Formation energy, mean nearest-neighbour distance and minimum direct gap for a set of crystals that contain silicon

The table below lists the formation energy, mean nearest-neighbour distance and minimum direct gap of 10 crystals that contain silicon, calculated with r2SCAN in VASP.

| crystal | structure | formation energy (eV/atom) | mean nearest-neighbour distance (Å) | minimum direct gap (eV) |
|---|---|---|---|---|
| Si2GeO6 | C222 | -2.60 | 1.6226 | 5.42 |
| LuAlSi2O7 | C2/c | -3.25 | 1.6951 | 5.07 |
| SiGeO4 | Pmma | -2.33 | 1.6398 | 4.83 |
| Zr2SiGeO8 | I-4 | -3.11 | 1.7903 | 4.78 |
| K2CaSiO4 | I-42m | -2.55 | 1.9756 | 4.38 |
| CdSi2SnO6 | C2/c | -2.33 | 1.7488 | 3.52 |
| TiSiO4 | C2/m | -3.02 | 1.8064 | 3.16 |
| Zr3Si3N8 | P-6 | -1.32 | 1.8314 | 2.56 |
| HfTi2SiO8 | Pmmm | -3.23 | 1.9044 | 1.73 |
| Si9Sn | I-4 | 0.04 | 2.3772 | 1.43 |

Mean nearest-neighbour distance and minimum direct gap run roughly against each other: the crystals with a larger mean nearest-neighbour distance mostly have a smaller minimum direct gap. A counterexample is given by K2CaSiO4 and TiSiO4. Although K2CaSiO4 has the larger mean nearest-neighbour distance (1.9756 Å against 1.8064 Å), a larger minimum direct gap is obtained for it (4.38 eV against 3.16 eV). Of the crystals listed, 3 contain germanium. Their mean minimum direct gap is 5.01 eV, against 3.12 eV for the remainder. A pair with nearly identical mean nearest-neighbour distance is Zr2SiGeO8 and TiSiO4, at 1.7903 Å and 1.8064 Å. Their values of minimum direct gap, 4.78 eV and 3.16 eV, are quite different.